Computed maximum atomic spin moment and formation energy of crystals of space group Cm

The maximum atomic spin moment and formation energy in the following table are calculated values. They were obtained with PBE in VASP 6.6.1 for 10 crystals of space group Cm. Keep in mind that the mean atomic mass is given by the formula. It is not an output of the calculations.

<table>
<tr><th>crystal</th><th>max. spin moment of an atom (μB)</th><th>mean atomic mass (u)</th><th>formation energy (eV/atom)</th></tr>
<tr><td>Co2Ni2Pb3Sb9</td><td>0.0</td><td>122</td><td>-0.07</td></tr>
<tr><td>Lu3Ga10Ni</td><td>0.0</td><td>91</td><td>-0.44</td></tr>
<tr><td>Mg2CdCu3O6</td><td>0.6</td><td>37</td><td>-1.21</td></tr>
<tr><td>Ta3Mn8Hg</td><td>1.3</td><td>99</td><td>-0.06</td></tr>
<tr><td>NbAlFe</td><td>1.8</td><td>59</td><td>-0.32</td></tr>
<tr><td>CdCo2O3</td><td>2.6</td><td>46</td><td>-0.73</td></tr>
<tr><td>Y3V8MnGe10</td><td>2.6</td><td>66</td><td>-0.41</td></tr>
<tr><td>NaSr2MnAs3</td><td>3.5</td><td>68</td><td>-0.74</td></tr>
<tr><td>Mn2CuAuSb2</td><td>4.1</td><td>102</td><td>0.06</td></tr>
<tr><td>MnH4BrClO2</td><td>4.5</td><td>23</td><td>-1.03</td></tr>
</table>

The formation energy ranges from -1.21 eV/atom for Mg2CdCu3O6 to 0.06 eV/atom for Mn2CuAuSb2. As a tendency, a crystal with a higher formation energy also has a higher mean atomic mass.

NbAlFe and Lu3Ga10Ni go against this tendency. The formation energy is -0.32 eV/atom for NbAlFe and -0.44 eV/atom for Lu3Ga10Ni, so it is higher for NbAlFe, but the mean atomic mass of NbAlFe is lower: 59 u compared with 91 u. On average, the formation energy is -0.99 eV/atom for the 3 crystals that contain oxygen. For the remaining crystals it is -0.28 eV/atom.